### Reading a table of band gaps for crystals that contain zirconium

We calculated the band gaps of 14 crystals that contain zirconium with HSE06@PBE, running the calculations in GPAW. The table gathers the results. The structures used here were relaxed beforehand with PBEsol, another method. One column needs no calculation at all: the mean atomic mass comes straight from the formula.

```
crystal     structure  mean atomic mass (u)  band gap (eV)
ZrSe2          Pca2_1                  83.1           1.38
ZrHfS4           Pmmn                  66.3           1.73
Zr2GaTlO6        Amm2                  55.3           2.75
CaZr2PbO6      P4/mmm                  52.6           4.34
La2Zr2O7        Fd-3m                  52.0           5.71
ZrSnO3            R3m                  51.6           3.70
Zr3HfO8          Pmm2                  48.3           6.18
Sr2ZrSnO6        Pmm2                  48.1           4.37
ZrHfSiSnO8       Pmmm                  45.4           3.65
Zr2SiN4            Pm                  38.1           3.24
Zr3Si3N8           R3                  33.6           3.87
Ca6ZrO8         Fm-3m                  30.6           6.04
ZrSiO4         P6_3mc                  30.6           6.49
Mg2ZrO4          Imma                  29.1           5.89
```

A crystal with a higher mean atomic mass will, more often than not, have a smaller band gap. The trend breaks for La2Zr2O7 and Zr2SiN4: La2Zr2O7 has a higher mean atomic mass (52.0 u, against 38.1 u for Zr2SiN4), but the band gap of La2Zr2O7 is larger, at 5.71 eV against 3.24 eV.

Group the crystals by whether they contain oxygen. The 10 that do have a mean band gap of 4.91 eV, the others one of 2.56 eV. Start by finding the ends of the range. ZrSiO4 has the largest band gap in the table, 6.49 eV, and ZrSe2 has the smallest band gap, 1.38 eV. It is worth remembering that not all of these crystals may be possible to make. Calculations like these cannot tell us that, and some exist only on paper.